The table below lists the density of states near the Fermi level and lattice parameter a of 8 crystals of space group R32 that contain ruthenium, calculated with PBEsol in VASP 6.6.1.

```
crystal    DOS within 0.2 eV of the Fermi level (states/eV per atom)  a (Å)
BaAl2RuO6                                                        0.4   5.30
LaRu2SbO6                                                        0.6   5.71
PtRu5                                                            0.8   4.68
IrRu5                                                            0.8   4.67
PtRu2                                                            1.1   4.70
RhRu5                                                            0.9   4.66
CaZrRu2O6                                                        0.6   5.61
LaRu2BiO6                                                        0.6   5.74
```

- Of the crystals in the table, LaRu2BiO6 has the largest lattice parameter a (5.74 Å) and RhRu5 the smallest (4.66 Å).
- As a general tendency, rather than a rule, the crystals with a higher density of states near the Fermi level are those with a smaller lattice parameter a.
- Compared with BaAl2RuO6, LaRu2SbO6 has the higher density of states near the Fermi level (0.6 states/eV per atom against 0.4 states/eV per atom) and nevertheless the larger lattice parameter a (5.71 Å against 5.30 Å), contrary to the tendency.